# Crystals of two elements: maximum zone-centre phonon frequency without LO shift and volume per atom

Below are the maximum zone-centre phonon frequency without LO shift and volume per atom of 11 crystals of two elements. Each value was computed with MACE-MPA-0+D3(BJ) in MACE 0.3.16.

```json
[
  {"crystal": "SiO2", "structure": "P4_12_12", "max. phonon at Γ, no LO shift (cm⁻¹)": 1145, "volume per atom (Å³)": 14.013},
  {"crystal": "B2S3", "structure": "P3_121", "max. phonon at Γ, no LO shift (cm⁻¹)": 903, "volume per atom (Å³)": 17.831},
  {"crystal": "Al2O3", "structure": "R-3c", "max. phonon at Γ, no LO shift (cm⁻¹)": 748, "volume per atom (Å³)": 8.576},
  {"crystal": "BeCl2", "structure": "Ibam", "max. phonon at Γ, no LO shift (cm⁻¹)": 666, "volume per atom (Å³)": 22.591},
  {"crystal": "SiS2", "structure": "CdI2 type", "max. phonon at Γ, no LO shift (cm⁻¹)": 490, "volume per atom (Å³)": 18.134},
  {"crystal": "BiS2", "structure": "C2/m", "max. phonon at Γ, no LO shift (cm⁻¹)": 482, "volume per atom (Å³)": 23.122},
  {"crystal": "InSe", "structure": "P-6m2", "max. phonon at Γ, no LO shift (cm⁻¹)": 223, "volume per atom (Å³)": 30.191},
  {"crystal": "ZnSb", "structure": "Pbca", "max. phonon at Γ, no LO shift (cm⁻¹)": 200, "volume per atom (Å³)": 24.298},
  {"crystal": "AuI", "structure": "P4_2/ncm", "max. phonon at Γ, no LO shift (cm⁻¹)": 200, "volume per atom (Å³)": 31.617},
  {"crystal": "Sb2Te3", "structure": "R-3m", "max. phonon at Γ, no LO shift (cm⁻¹)": 174, "volume per atom (Å³)": 31.525},
  {"crystal": "HgSe", "structure": "zinc blende", "max. phonon at Γ, no LO shift (cm⁻¹)": 116, "volume per atom (Å³)": 29.737}
]
```

The volume per atom ranges from 8.576 Å³ for Al2O3 to 31.617 Å³ for AuI. Sorted by volume per atom, the crystals fall roughly into the reverse order by maximum zone-centre phonon frequency without LO shift. A larger volume per atom usually comes with a lower maximum zone-centre phonon frequency without LO shift.

Compare AuI (volume per atom 31.617 Å³, maximum zone-centre phonon frequency without LO shift 200 cm⁻¹) with HgSe (volume per atom 29.737 Å³, maximum zone-centre phonon frequency without LO shift 116 cm⁻¹). The volume per atom is larger for AuI, but the maximum zone-centre phonon frequency without LO shift is higher, contrary to the tendency. Compare B2S3 and SiS2. Their volumes per atom, 17.831 Å³ and 18.134 Å³, are close, while their maximum zone-centre phonon frequencies without LO shift, 903 cm⁻¹ and 490 cm⁻¹, differ markedly.